This table holds ionisation energy and minimum direct gap of 7 sheets that contain selenium. None of it is measured. I calculated everything with PBEsol+D3 in PySCF 2.15.1. The structures were relaxed beforehand with PBE+D3(BJ).

```
crystal              form  ionisation energy (eV)  minimum direct gap (eV)
In3Se2S      single layer                   6.195                    1.728
In2SeS           2 layers                   5.666                    1.613
InSe             2 layers                   5.620                    1.056
BiSb3Te2Se4      2 layers                   5.183                    0.491
Sb2TeSe2         2 layers                   5.081                    0.447
As2Se3           3 layers                   4.977                    0.707
Sb2Te2Se         2 layers                   4.822                    0.418
```

Crystals with a larger minimum direct gap mostly have a higher ionisation energy too. Compare As2Se3 and BiSb3Te2Se4. The minimum direct gap of As2Se3 is larger (0.707 eV against 0.491 eV), but its ionisation energy, 4.977 eV, is lower than that of BiSb3Te2Se4, 5.183 eV.